# Calculated mean nearest-neighbour distance, maximum zone-centre phonon frequency without LO shift, minimum optical phonon frequency and minimum direct gap, crystals that contain magnesium

Calculations with HSE06 in VASP 6.6.1 gave the mean nearest-neighbour distance, maximum zone-centre phonon frequency without LO shift, minimum optical phonon frequency and minimum direct gap of 17 crystals that contain magnesium, which are listed in the table.

| crystal | mean nearest-neighbour distance (Å) | max. phonon at Γ, no LO shift (cm⁻¹) | min. optical phonon at Γ (cm⁻¹) | minimum direct gap (eV) |
|---|---|---|---|---|
| Mg3BN3 (P4/mmm) | 1.75 | 1796.7 | 152 | 1.56 |
| MgO2 (Pa-3) | 1.67 | 987.7 | 230 | 6.64 |
| MgHgS2 (R-3m) | 2.39 | 393.3 | 84 | 3.09 |
| LiMg2AlSe4 (I-42m) | 2.46 | 365.9 | 81 | 3.87 |
| MgZnS2 (P-4m2) | 2.38 | 349.0 | 105 | 3.79 |
| MgZrAlIr (F-43m) | 2.77 | 340.8 | 153 | 2.03 |
| NaMg4As2P (P4/mmm) | 2.74 | 331.6 | −48 | 1.73 |
| RbMg4As2P (P4/mmm) | 2.77 | 327.9 | 39 | 2.05 |
| KMg4As2P (P4/mmm) | 2.76 | 327.6 | 42 | 2.01 |
| CsMg4As2P (P4/mmm) | 2.78 | 325.4 | 38 | 2.02 |
| CaMg2AsP (P3m1) | 2.69 | 310.2 | 137 | 2.81 |
| SrMg2AsP (P3m1) | 2.73 | 301.2 | 115 | 2.64 |
| MgZrInIr (F-43m) | 2.85 | 297.7 | 131 | 1.87 |
| MgGeAs2 (I-42d) | 2.48 | 295.9 | 77 | 1.54 |
| MgZrTlIr (F-43m) | 2.87 | 284.4 | 119 | 1.62 |
| Mg3HgTe4 (P-43m) | 2.80 | 266.9 | 36 | 1.95 |
| MgTe (wurtzite) | 2.80 | 264.0 | 41 | 3.31 |

The maximum zone-centre phonon frequency without LO shift ranged from 264.0 cm⁻¹ for MgTe to 1796.7 cm⁻¹ for Mg3BN3. In most pairs of crystals, the one with the larger mean nearest-neighbour distance had the lower maximum zone-centre phonon frequency without LO shift. Not every pair followed it. MgZrAlIr had a larger mean nearest-neighbour distance than MgGeAs2 (2.77 Å against 2.48 Å), but a maximum zone-centre phonon frequency without LO shift of 340.8 cm⁻¹, which was higher than the 295.9 cm⁻¹ of MgGeAs2. Another exception was found for RbMg4As2P, which had a larger mean nearest-neighbour distance than SrMg2AsP (2.77 Å and 2.73 Å) but a maximum zone-centre phonon frequency without LO shift that was higher (327.9 cm⁻¹ and 301.2 cm⁻¹).

In the phonon table, imaginary frequencies were written with a negative sign, and any such entry showed that the structure was unstable in this form.